# Calculated basal-plane thermal expansion coefficient at 300 K, volume per atom and bulk modulus for crystals of three elements

Calculated values of basal-plane thermal expansion coefficient at 300 K, volume per atom and bulk modulus follow for 6 crystals of three elements. Method: PET-OMAD-S. Program: UPET.

| crystal | structure | basal-plane thermal expansion coefficient at 300 K (×10⁻⁶/K) | volume per atom (Å³) | bulk modulus (GPa) |
|---|---|---|---|---|
| AlBN2 | P-4m2 | 5.5 | 8.1 | 261.1 |
| BaPdAs | P-6m2 | 5.3 | 25.4 | 60.7 |
| HfTaC2 | P-3m1 | 5.4 | 12.1 | 252.8 |
| InTlTe2 | I4/mcm | 32.8 | 31.5 | 23.7 |
| LiBeSb | P4/nmm | 20.7 | 17.4 | 42.7 |
| InBP2 | P3m1 | 4.7 | 17.6 | 89.2 |

AlBN2 has the highest bulk modulus in the table, at 261.1 GPa. InTlTe2 has the lowest, at 23.7 GPa. In most cases, a larger volume per atom goes with a lower bulk modulus. Compare BaPdAs and LiBeSb. Volume per atom: 25.4 Å³ and 17.4 Å³. Bulk modulus: 60.7 GPa and 42.7 GPa. So BaPdAs has the larger volume per atom but the higher bulk modulus.